Calculations with HSE06@PBE in GPAW were carried out for 10 films with (11-20) faces. The table gives the resulting electron affinity, minimum direct gap and ionisation energy. The geometries were taken from an earlier relaxation carried out with LDA.

| crystal | crystal structure | film | electron affinity (eV) | minimum direct gap (eV) | ionisation energy (eV) |
|---|---|---|---|---|---|
| In3AsP2(11-20) | P3m1 | 6.2 Å | 4.43 | 1.418 | 5.5 |
| Pb3TeSeS(11-20) | P3m1 | 4.3 Å | 3.09 | 2.081 | 5.1 |
| SiGe3(11-20) | R3m | 5.9 Å, H-capped | 2.87 | 2.110 | 5.0 |
| Li2NbBiO6(11-20) | R-3 | 5.1 Å | 5.14 | 2.819 | 8.0 |
| MgZn2O3(11-20) | P3m1 | 9.6 Å | 3.63 | 3.458 | 7.1 |
| MgZnSe2(11-20) | R3m | 4.0 Å | 2.99 | 3.747 | 6.7 |
| Zn2SeS(11-20) | P3m1 | 3.8 Å | 2.77 | 3.951 | 6.7 |
| LiGaO2(11-20) | R-3m | 7.2 Å | 2.84 | 4.256 | 7.1 |
| LiNbO3(11-20) | R3c | 10.1 Å | 3.06 | 5.080 | 8.1 |
| Sr2CaF6(11-20) | P-3m1 | 7.9 Å | 0.78 | 7.611 | 8.4 |

No crystal in the table exceeds the electron affinity of Li2NbBiO6(11-20), which is 5.14 eV, and none falls below that of Sr2CaF6(11-20), which is 0.78 eV. There is a general tendency for the electron affinity to be smaller in crystals with a larger minimum direct gap. Not every pair follows the trend, however. Li2NbBiO6(11-20) has a larger minimum direct gap than Pb3TeSeS(11-20), with 2.819 eV compared with 2.081 eV, but its electron affinity of 5.14 eV is larger than the 3.09 eV of Pb3TeSeS(11-20).